## Densities of states near the Fermi level of crystals that contain zirconium

The table lists the densities of states near the Fermi level of 13 crystals that contain zirconium, calculated with SCAN in VASP 6.6.1. Prior to these calculations, each structure was relaxed using PBEsol. Mean atomic masses come from the chemical formulas, not from the calculations.

```json
[
  {"crystal": "ZrHfW2Mo2", "structure": "Imm2", "DOS within 0.2 eV of the Fermi level (states/eV per atom)": 0.47, "mean atomic mass (u)": 138},
  {"crystal": "Ba2ZrNbO6", "structure": "P4/mmm", "DOS within 0.2 eV of the Fermi level (states/eV per atom)": 0.23, "mean atomic mass (u)": 55},
  {"crystal": "ZrTaW2N4", "structure": "R-3m", "DOS within 0.2 eV of the Fermi level (states/eV per atom)": 0.46, "mean atomic mass (u)": 87},
  {"crystal": "LiZr2Hf", "structure": "Pmm2", "DOS within 0.2 eV of the Fermi level (states/eV per atom)": 1.16, "mean atomic mass (u)": 92},
  {"crystal": "K2ZrWO6", "structure": "P4/mmm", "DOS within 0.2 eV of the Fermi level (states/eV per atom)": 0.09, "mean atomic mass (u)": 45},
  {"crystal": "Zr2HfNb2C2N3", "structure": "Imm2", "DOS within 0.2 eV of the Fermi level (states/eV per atom)": 0.30, "mean atomic mass (u)": 61},
  {"crystal": "Ba2ZrSnSe6", "structure": "P4/mmm", "DOS within 0.2 eV of the Fermi level (states/eV per atom)": 0.36, "mean atomic mass (u)": 96},
  {"crystal": "Ba2ZrSnS6", "structure": "P4/mmm", "DOS within 0.2 eV of the Fermi level (states/eV per atom)": 0.18, "mean atomic mass (u)": 68},
  {"crystal": "ZrHfWN3", "structure": "P3m1", "DOS within 0.2 eV of the Fermi level (states/eV per atom)": 0.40, "mean atomic mass (u)": 83},
  {"crystal": "ZrTiSi2", "structure": "Pmmn", "DOS within 0.2 eV of the Fermi level (states/eV per atom)": 0.38, "mean atomic mass (u)": 49},
  {"crystal": "ZrMoN2", "structure": "P-6m2", "DOS within 0.2 eV of the Fermi level (states/eV per atom)": 0.22, "mean atomic mass (u)": 54},
  {"crystal": "ZrN", "structure": "rock salt", "DOS within 0.2 eV of the Fermi level (states/eV per atom)": 0.31, "mean atomic mass (u)": 53},
  {"crystal": "Zr4Bi4C", "structure": "I4/mmm", "DOS within 0.2 eV of the Fermi level (states/eV per atom)": 0.81, "mean atomic mass (u)": 135}
]
```

The highest density of states near the Fermi level in the table belongs to LiZr2Hf (1.16 states/eV per atom), the lowest to K2ZrWO6 (0.09 states/eV per atom). Crystals with a higher density of states near the Fermi level tend to have a higher mean atomic mass as well. Despite a density of states near the Fermi level of 0.38 states/eV per atom, higher than the 0.18 states/eV per atom of Ba2ZrSnS6, ZrTiSi2 has a mean atomic mass of 49 u, which is lower than the 68 u of Ba2ZrSnS6.